Crystals of two elements: band gaps

The band gaps given here for 8 crystals of two elements are computed values. They come from r2SCAN+SOC calculations carried out with VASP 6.6.1. The atomic positions and cell shapes were taken from a prior PBE relaxation. The mean atomic mass is derived from the formula of each crystal. It is not an output of the calculations.

```
crystal          band gap (eV)  mean atomic mass (u)
MgTe (wurtzite)          2.794                 75.95
BP (wurtzite)            1.238                 20.89
InP (wurtzite)           0.911                 72.90
GeTe (R3m)               0.552                100.11
GaAs (wurtzite)          0.510                 72.32
ZrHf (WC type)           0.000                134.86
Ge7Pb (P3m1)             0.000                 89.45
InAg3 (P-6m2)            0.000                109.61
```

Band gap and mean atomic mass tend to move in opposite directions. Where the band gap is larger, the mean atomic mass is usually lower. MgTe and GaAs run against this trend. MgTe has the larger band gap (2.794 eV against 0.510 eV). Yet its mean atomic mass is higher, at 75.95 u against 72.32 u.